The electron affinity, ionisation energy, mean nearest-neighbour distance and surface energy of films with (11-20) faces that contain tellurium from calculation

The following table gives 10 films with (11-20) faces that contain tellurium together with their electron affinity, ionisation energy, mean nearest-neighbour distance and surface energy, as obtained from PBEsol calculations run in VASP.

| crystal | crystal structure | film | electron affinity (eV) | ionisation energy (eV) | mean nearest-neighbour distance (Å) | surface energy (J/m²) |
|---|---|---|---|---|---|---|
| Bi4Te3(11-20) | R-3m | 9.0 Å | 4.047 | 4.2 | 2.961 | 0.5 |
| NaSbTe2(11-20) | R-3m | 6.5 Å | 4.189 | 4.4 | 3.041 | 0.5 |
| NiTeSe(11-20) | P3m1 | 3.7 Å | 4.323 | 4.4 | 2.342 | 0.6 |
| TlBiTeSe(11-20) | R3m | 6.6 Å | 4.167 | 4.4 | 2.836 | 0.5 |
| CdPbTe2(11-20) | R-3m | 6.6 Å | 4.545 | 4.6 | 2.918 | 0.4 |
| Zn4HgTe5(11-20) | R3m | 6.5 Å | 3.715 | 5.2 | 2.608 | 0.3 |
| Cd2HgTe2Se(11-20) | P3m1 | 6.7 Å | 4.067 | 5.2 | 2.695 | 0.3 |
| ZnCd4Te5(11-20) | R3m | 4.5 Å | 3.353 | 5.4 | 2.690 | 0.2 |
| LiInTe2(11-20) | P3m1 | 6.8 Å | 4.186 | 5.4 | 2.697 | 0.3 |
| MgCdTe2(11-20) | R3m | 9.2 Å | 3.695 | 5.6 | 2.754 | 0.3 |

The ionisation energy ranges from 4.2 eV for Bi4Te3(11-20) up to 5.6 eV for MgCdTe2(11-20). The ionisation energy runs against the surface energy here. In most pairs of crystals, the one with the higher surface energy has the lower ionisation energy. NiTeSe(11-20) and Bi4Te3(11-20) are an example that does not fit. Although the surface energy of NiTeSe(11-20) is higher (0.6 J/m², versus 0.5 J/m² for Bi4Te3(11-20)), its ionisation energy is higher (4.4 eV, versus 4.2 eV). Taking the mean ionisation energy of the 4 crystals that contain cadmium gives 5.2 eV, and the same mean for all the others gives 4.7 eV.